## Density of states near the Fermi level and distance to the site's neighbours across point defects in crystals that contain tantalum

The table below holds calculated values of density of states near the Fermi level and distance to the site's neighbours for 15 point defects in crystals that contain tantalum. All of them come from PBE runs in Quantum ESPRESSO 7.5.

```
crystal    crystal structure                                                                 defect  DOS within 0.4 eV of the Fermi level (states/eV per atom)  mean distance to neighbours (Å)
HfTaNb2C4               Cmmm                                                                6.25% O                                                      0.303                            2.371
Ta2Si3C5                P3m1                                                                   5% B                                                      0.203                            2.096
TaB2                  P6/mmm  Hf-doped, +0.75% biaxial strain in the (0001) plane, cell of 24 atoms                                                      0.311                            2.462
Ta2Nb3N5               P-6m2                                                                  20% C                                                      0.290                            2.231
TaMoN                 P4/nmm                                                                12.5% W                                                      0.311                            2.209
Ta2NbMo4                Fmm2                                                                  25% W                                                      0.656                            2.968
Ta2NbSiC2               I4mm                                             Hf-doped, cell of 30 atoms                                                      0.335                            2.228
Ta5VC6                 P-3m1                                                                  20% W                                                      0.401                            2.198
TaCo2            cubic Laves                                             Pt-doped, cell of 24 atoms                                                      1.413                            2.475
TaInSe2                P-6m2                                                               11.1% Ga                                                      0.451                            3.313
TaNbVN3                 P3m1                                                                16.7% O                                                      0.275                            2.237
TaMo5                   Cmmm                                                                 20% Pb                                                      0.887                            2.878
Ta4NbVC4                C2/m                                                               12.5% Zr                                                      0.342                            2.251
TaMo                    Cmmm                                                                 25% Fe                                                      0.797                            2.774
Ta2N                   P-31m                                                               16.7% Sb                                                      0.363                            2.607
```

Ta2Si3C5 with 5% B shows the smallest distance to the site's neighbours, 2.096 Å, and TaInSe2 with 11.1% Ga the largest, 3.313 Å. A higher density of states near the Fermi level tends to go with a larger distance to the site's neighbours. Ta5VC6 with 20% W and HfTaNb2C4 with 6.25% O go against this tendency: Ta5VC6 with 20% W has the higher density of states near the Fermi level (0.401 states/eV per atom against 0.303 states/eV per atom), yet its distance to the site's neighbours is smaller (2.198 Å against 2.371 Å).